The table lists the band gaps of 14 crystals that contain sulfur, calculated with B3LYP in VASP. Before these calculations, the structures had been relaxed with a different method, PBEsol. The mean atomic mass is not a calculated result. It follows directly from the chemical formula.

| crystal | structure | band gap (eV) | mean atomic mass (u) |
|---|---|---|---|
| BeSO4 | I-4 | 9.27 | 17.51 |
| Y2SO2 | P-3m1 | 4.60 | 48.37 |
| LiYS2 | R-3m | 3.25 | 39.99 |
| Zn2SeS | P-4m2 | 3.17 | 60.45 |
| ZnCd3S4 | P-43m | 2.79 | 66.36 |
| LiAuS2 | Pnnm | 2.16 | 67.01 |
| NaBiS2 | Cmmm | 2.03 | 74.02 |
| TaVS5 | P2_1/m | 1.82 | 56.03 |
| Li2SO | P6_3mc | 1.75 | 15.48 |
| Pb5SeS4 | I-4m2 | 1.54 | 124.32 |
| LiAgS2 | Pnnm | 1.47 | 44.73 |
| Li12Sc4SO11 | Amm2 | 1.41 | 16.83 |
| LiCuS2 | Pnnm | 1.39 | 33.65 |
| BiSbTe2S | Pm | 1.05 | 123.60 |

BeSO4 has the largest band gap in the table (9.27 eV). The smallest band gap is found for BiSbTe2S (1.05 eV). Knowing the band gap of a crystal in this table does not allow a useful estimate of its mean atomic mass. The band gap increases at each step of the series LiCuS2 1.39 eV, LiAgS2 1.47 eV, LiAuS2 2.16 eV, in which only one element changes, moving down a group of the periodic table.